Here we turn to 15 crystals that contain gold. Their densities of states near the Fermi level, as listed in the table, come from calculations with r2SCAN performed in VASP 6.6.1. The structures used here are those obtained from a preceding relaxation with PBEsol. Strictly speaking, the mean atomic mass is not an outcome of the calculations but a consequence of the composition given by the formula.

```json
[
  {"crystal": "Al4CuAu", "structure": "I422", "mean atomic mass (u)": 61.4, "DOS within 0.2 eV of the Fermi level (states/eV per atom)": 0.317},
  {"crystal": "GaAuS2", "structure": "P3m1", "mean atomic mass (u)": 82.7, "DOS within 0.2 eV of the Fermi level (states/eV per atom)": 0.130},
  {"crystal": "AgAuO2", "structure": "Cmcm", "mean atomic mass (u)": 84.2, "DOS within 0.2 eV of the Fermi level (states/eV per atom)": 0.080},
  {"crystal": "InAuP2", "structure": "R3m", "mean atomic mass (u)": 93.4, "DOS within 0.2 eV of the Fermi level (states/eV per atom)": 0.520},
  {"crystal": "VAu4O4", "structure": "I-42m", "mean atomic mass (u)": 100.3, "DOS within 0.2 eV of the Fermi level (states/eV per atom)": 0.324},
  {"crystal": "Cu3AuSn4", "structure": "P2/m", "mean atomic mass (u)": 107.8, "DOS within 0.2 eV of the Fermi level (states/eV per atom)": 0.302},
  {"crystal": "CuAuSn2", "structure": "P-6m2", "mean atomic mass (u)": 124.5, "DOS within 0.2 eV of the Fermi level (states/eV per atom)": 0.321},
  {"crystal": "Ag2AuSn", "structure": "Pmmn", "mean atomic mass (u)": 132.9, "DOS within 0.2 eV of the Fermi level (states/eV per atom)": 0.281},
  {"crystal": "Ag3Au3Sn2", "structure": "R3m", "mean atomic mass (u)": 144.0, "DOS within 0.2 eV of the Fermi level (states/eV per atom)": 0.256},
  {"crystal": "ScAu2", "structure": "I4/mmm", "mean atomic mass (u)": 146.3, "DOS within 0.2 eV of the Fermi level (states/eV per atom)": 0.331},
  {"crystal": "AgAu2Sn", "structure": "Cmcm", "mean atomic mass (u)": 155.1, "DOS within 0.2 eV of the Fermi level (states/eV per atom)": 0.273},
  {"crystal": "HfZnAu2", "structure": "Heusler", "mean atomic mass (u)": 159.5, "DOS within 0.2 eV of the Fermi level (states/eV per atom)": 0.386},
  {"crystal": "HfGaAu2", "structure": "Heusler", "mean atomic mass (u)": 160.5, "DOS within 0.2 eV of the Fermi level (states/eV per atom)": 0.306},
  {"crystal": "Ag2Au3", "structure": "P-3m1", "mean atomic mass (u)": 161.3, "DOS within 0.2 eV of the Fermi level (states/eV per atom)": 0.261},
  {"crystal": "Ag3Au3Bi2", "structure": "Pmm2", "mean atomic mass (u)": 166.6, "DOS within 0.2 eV of the Fermi level (states/eV per atom)": 0.329}
]
```

The density of states near the Fermi level gives little indication of the mean atomic mass here. The density of states near the Fermi level ranges from 0.080 states/eV per atom for AgAuO2 to 0.520 states/eV per atom for InAuP2.